Crystals of space group P3m1 that contain nitrogen: density of states near the Fermi level and lattice parameter a

This table gives calculated values of the density of states near the Fermi level and lattice parameter a for 17 crystals of space group P3m1 that contain nitrogen. All calculations were carried out with r2SCAN in VASP 6.6.1.

```
crystal    DOS within 0.2 eV of the Fermi level (states/eV per atom)  a (Å)
Ta2CN                                                            0.5   3.26
AlB3As3N                                                         0.1   3.35
TaVCN                                                            0.6   2.91
NbMo3C2N2                                                        0.3   2.91
ZrTiVN3                                                          0.5   3.07
TaMoCN                                                           0.3   2.93
RuMoCN                                                           0.5   2.87
ZrHfNbN3                                                         0.3   3.19
Ga3AsN2                                                          0.1   3.44
Ta3NbN4                                                          0.2   3.15
HfMo2CN2                                                         0.5   3.08
NbAlN2                                                           0.4   3.14
AlIn3Sb3N                                                        0.1   4.30
TiRuCN                                                           0.5   2.91
HfTa2CN2                                                         0.4   3.15
Ga4AsN3                                                          0.1   3.37
Zr3HfCN3                                                         0.3   3.20
```

Crystals with a larger lattice parameter a tend to have a lower density of states near the Fermi level, although the trend is not perfect. The trend does not hold everywhere. Compare Ta2CN and NbMo3C2N2, with a lattice parameter a of 3.26 Å and 2.91 Å respectively. Although Ta2CN has the larger lattice parameter a, its density of states near the Fermi level of 0.5 states/eV per atom is higher than the 0.3 states/eV per atom found for NbMo3C2N2. For the 3 crystals that contain aluminium, the mean lattice parameter a comes to 3.60 Å. For all other crystals it is 3.10 Å.